**Calculated distance to the site's neighbours and change in volume per atom for point defects in crystals that contain sulfur**

This table records the distance to the site's neighbours and change in volume per atom obtained for 9 point defects in crystals that contain sulfur. All values were calculated with PBEsol in Quantum ESPRESSO.

```
crystal     crystal structure                      defect  mean distance to neighbours (Å)  change in volume (%)
HgS               zinc blende   I-doped, cell of 32 atoms                           3.0213                  3.18
Zn2BeHg3S6                 Cm                     16.7% I                           2.9433                  8.80
Pb4SeS3                  R-3m                    6.25% Au                           2.8485                 -1.60
PtSnTe2S2                  Cm  Br-doped, cell of 24 atoms                           2.8476                 -0.55
ScBiSO2                 P-6m2   N-doped, cell of 30 atoms                           2.7905                  0.59
In2CS                    P3m1   P-doped, cell of 36 atoms                           2.5310                  2.80
Cd4Se3S                   R3m                      25% Au                           2.5220                 -3.45
MgHg4S5                 I-4m2                       20% P                           2.4899                 -0.99
Cu2ZnSnS4                 I-4  Be-doped, cell of 32 atoms                           2.1387                 -1.88
```

As a tendency, the change in volume per atom was larger for crystals with a larger distance to the site's neighbours. Pb4SeS3 with 6.25% Au and P-doped In2CS did not follow this tendency. Pb4SeS3 with 6.25% Au had the larger distance to the site's neighbours of the two (2.8485 Å against 2.5310 Å), but its change in volume per atom of -1.60 % was smaller than the 2.80 % of P-doped In2CS. The calculated distance to the site's neighbours was largest for I-doped HgS (3.0213 Å) and smallest for Be-doped Cu2ZnSnS4 (2.1387 Å).